# Calculated values of minimum direct gaps for crystals of space group I4/mmm that contain oxygen

Using FLEUR with PBEsol, I obtained the minimum direct gaps of 12 crystals of space group I4/mmm that contain oxygen, listed in the table below. Before these calculations, I relaxed all structures with HSE06. The mean atomic mass in the table is not a result of the calculations but follows directly from the chemical formula.

\begin{tabular}{lrr}
\hline
crystal & mean atomic mass (u) & minimum direct gap (eV) \\
\hline
Ca2SiO4 & 24.6 & 5.0 \\
Ca2ZrO4 & 33.6 & 3.4 \\
Ca2SnO4 & 37.6 & 3.4 \\
Sr2SiO4 & 38.2 & 4.5 \\
Ca2HfO4 & 46.1 & 3.8 \\
Ca2PbO4 & 50.2 & 2.0 \\
Sr2SnO4 & 51.1 & 3.2 \\
Ba2ZrO4 & 61.4 & 3.2 \\
Sr2PbO4 & 63.8 & 1.9 \\
ZrPb2O4 & 81.4 & 1.8 \\
Ca4Bi2O & 84.9 & 1.1 \\
Bi2SeO2 & 105.8 & 1.4 \\
\hline
\end{tabular}

The minimum direct gap ranges from 1.1 eV for Ca4Bi2O to 5.0 eV for Ca2SiO4. The minimum direct gap and the mean atomic mass mostly move in opposite directions in this table: a larger minimum direct gap usually goes with a lower mean atomic mass. This does not hold for Sr2SiO4 and Ca2ZrO4. Although the minimum direct gap of Sr2SiO4 is larger (4.5 eV compared with 3.4 eV), its mean atomic mass of 38.2 u is higher than the 33.6 u of Ca2ZrO4. The 3 crystals that contain lead have a mean minimum direct gap of 1.9 eV, compared with 3.2 eV for the others.